Calculations with PBEsol in VASP gave the minimum optical phonon frequency, longitudinal speed of sound and basal-plane Drude plasma energy listed here for 8 crystals that contain tungsten.

| crystal | structure | min. optical phonon at Γ (cm⁻¹) | longitudinal speed of sound (km/s) | basal-plane Drude plasma energy (eV) |
|---|---|---|---|---|
| NbW2Mo | P4mm | 134 | 5.5 | 7.545 |
| Ti2AlW | P4/mmm | 189 | 5.7 | 4.543 |
| HfWSi | P3m1 | 111 | 4.2 | 3.758 |
| CoRu2W | P4/mmm | 123 | 6.3 | 6.015 |
| HfWCN | P3m1 | 127 | 6.3 | 4.384 |
| WMoSi2Ge2 | P4/mmm | 136 | 6.8 | 2.378 |
| AlWN2 | P3m1 | 172 | 6.6 | 3.217 |
| WMoSi4 | P4/mmm | 163 | 7.7 | 2.381 |

Of all entries, the basal-plane Drude plasma energy was highest for NbW2Mo (7.545 eV) and lowest for WMoSi2Ge2 (2.378 eV). As a tendency, crystals with a higher basal-plane Drude plasma energy showed a lower longitudinal speed of sound. CoRu2W and HfWSi went against this. CoRu2W had the higher basal-plane Drude plasma energy, 6.015 eV against 3.758 eV, but its longitudinal speed of sound, 6.3 km/s, was higher than the 4.2 km/s of HfWSi. For the crystals that contain silicon, 3 in all, the mean basal-plane Drude plasma energy came to 2.839 eV. The others averaged 5.141 eV.